This report covers 13 crystals of space group Pmm2. Their minimum direct gap and volume per atom were obtained from LDA calculations carried out in CP2K and are given in the following table. The mean atomic mass is included for reference. It is obtained from the formula and does not depend on the calculations.

| crystal | mean atomic mass (u) | minimum direct gap (eV) | volume per atom (Å³) |
|---|---|---|---|
| Al2GaInP4 | 45.30 | 1.520 | 21.026 |
| Cd4Te3Se | 113.93 | 0.451 | 31.958 |
| B4PN3 | 14.53 | 1.190 | 10.321 |
| Ga2In2AsP3 | 67.12 | 0.487 | 22.829 |
| Si3Ge5 | 55.93 | 0.566 | 20.885 |
| AlGa3SbAs3 | 72.83 | 0.425 | 23.630 |
| Al2GaInSb4 | 90.69 | 0.612 | 29.450 |
| VInPb2O6 | 67.62 | 1.150 | 13.990 |
| Ga4As3P | 66.83 | 0.716 | 21.549 |
| GaInAsP | 72.61 | 0.221 | 23.482 |
| Al3InN4 | 31.47 | 2.274 | 11.276 |
| Y2ScAlN4 | 38.22 | 1.330 | 13.790 |
| MgZnSeS | 50.18 | 1.862 | 22.092 |

The largest volume per atom in the table belongs to Cd4Te3Se (31.958 Å³), the smallest to B4PN3 (10.321 Å³). Where the volume per atom is larger, the mean atomic mass is usually higher too.

MgZnSeS and VInPb2O6 form an exception: the larger volume per atom belongs to MgZnSeS (22.092 Å³, compared with 13.990 Å³), whereas its mean atomic mass (50.18 u) is lower than that of VInPb2O6 (67.62 u). The 3 crystals that contain nitrogen have a mean volume per atom of 11.796 Å³, compared with 23.089 Å³ for the others.

These calculations leave open whether all of the crystals can actually be made, and some of them have so far existed only on paper.